Calculations with PBE in VASP give the maximum zone-centre phonon frequency without LO shift, effective hole mass, density and band gap shown here. The set holds 8 crystals that contain bromine.

| crystal | structure | max. phonon at Γ, no LO shift (cm⁻¹) | hole mass (mₑ) | density (g/cm³) | band gap (eV) |
|---|---|---|---|---|---|
| Cu2IBr | Pmc2_1 | 150 | 0.53 | 5.37 | 0.80 |
| CuBr | zinc blende | 118 | 0.44 | 5.08 | 0.44 |
| ScAgPBr | R3m | 304 | 0.75 | 4.51 | 1.47 |
| K2CuBiBr6 | Fm-3m | 170 | 0.42 | 4.09 | 0.62 |
| K6IBrO2 | P4/mmm | 297 | 1.28 | 2.59 | 0.94 |
| AlCuAsBr | I2_12_12_1 | 385 | 0.73 | 3.95 | 1.08 |
| NaCaLaBr6 | P312 | 165 | 1.23 | 3.62 | 3.65 |
| CsLiBrCl | R3m | 234 | 1.48 | 3.41 | 4.21 |

As a rule, a larger effective hole mass goes with a lower density. Some crystals may not follow it. Take Cu2IBr and K2CuBiBr6. Cu2IBr has the larger effective hole mass, 0.53 mₑ against 0.42 mₑ. But its density is higher, 5.37 g/cm³ against 4.09 g/cm³.

Measured band gaps are usually larger than those calculated with PBE. Calculations of this kind do not show whether all of these crystals can be made. Some exist only on paper.